Table of defect formation energy and outward shift of the neighbours for point defects in crystals that contain aluminium

All 7 point defects in crystals that contain aluminium in the table were run through SevenNet 0.13.0 with SevenNet-l3i5 to obtain their defect formation energy and outward shift of the neighbours.

```
crystal     crystal structure                                                 defect  defect formation energy (eV)  mean outward shift of neighbours (Å)
Al7Cu                    C2/m             Al vacancy (site 4 of 4), cell of 31 atoms                           0.3                                 -0.03
Al6Cu                    C2/m  Al vacancy (next to 11 Al and 1 Cu), cell of 27 atoms                           0.3                                 -0.04
Al3Ru2                 I4/mmm   Al vacancy (next to 9 Al and 5 Ru), cell of 44 atoms                           1.1                                 -0.04
Al10Ni3Rh2             P4/mmm   Al vacancy (next to 6 Al and 4 Ni), cell of 29 atoms                           1.3                                 -0.02
AlIn2N3                Cmc2_1                    In-on-Al antisite, cell of 36 atoms                           3.3                                  0.22
KAlF4                  P4/mbm                            K vacancy, cell of 23 atoms                           5.3                                  0.23
AlIn5N6                  P3m1             In vacancy (site 3 of 5), cell of 35 atoms                           6.0                                  0.27
```

Set side by side, defect formation energy and outward shift of the neighbours mostly move in the same direction, a higher defect formation energy going with a larger outward shift of the neighbours. Not every pair follows the tendency. The defect formation energy of the Al vacancy in Al3Ru2 is higher than that of the Al vacancy in Al7Cu (1.1 eV versus 0.3 eV), while its outward shift of the neighbours of -0.04 Å is smaller than the -0.03 Å of the Al vacancy in Al7Cu.